## Overview of mean nearest-neighbour distance and surface energy in films with (11-20) faces that contain fluorine

This table collects 15 films with (11-20) faces that contain fluorine. Their mean nearest-neighbour distance and surface energy were calculated with Quantum ESPRESSO 7.5 at the PBEsol level.

| crystal | crystal structure | film | mean nearest-neighbour distance (Å) | surface energy (J/m²) |
|---|---|---|---|---|
| YTeF(11-20) | R-3m | 6.1 Å | 2.551 | 0.57 |
| SrClF(11-20) | P6_3/mmc | 8.2 Å | 2.537 | 0.53 |
| LaSeF(11-20) | P6_3/mmc | 6.3 Å | 2.491 | 0.88 |
| Ag2F(11-20) | CdI2 type | 5.9 Å | 2.411 | 0.82 |
| CaHgI2F2(11-20) | R-3m | 7.8 Å | 2.402 | 0.04 |
| SrCaF4(11-20) | R-3m | 5.9 Å | 2.322 | 0.61 |
| SrCdF4(11-20) | R-3m | 5.9 Å | 2.312 | 0.55 |
| LaOF(11-20) | R-3m | 4.0 Å | 2.278 | 0.77 |
| Cd2NF(11-20) | R-3m | 6.9 Å | 2.253 | 0.97 |
| CsRbSnF6(11-20) | P3m1 | 9.3 Å | 2.179 | 0.27 |
| Sc3C2F(11-20) | P-3m1 | 6.6 Å | 2.115 | 2.09 |
| CsRbTiF6(11-20) | P3m1 | 6.0 Å | 2.072 | 0.25 |
| CsBrF6(11-20) | R-3 | 4.0 Å | 2.028 | 0.07 |
| CsNbF6(11-20) | R-3 | 4.0 Å | 2.027 | 0.08 |
| RhF3(11-20) | R-3c | 7.3 Å | 1.936 | 1.23 |

In this table, mean nearest-neighbour distance and surface energy do not appear to be related in any clear way. If you sort by mean nearest-neighbour distance, YTeF(11-20) comes out on top with 2.551 Å, while RhF3(11-20) sits at the bottom with 1.936 Å.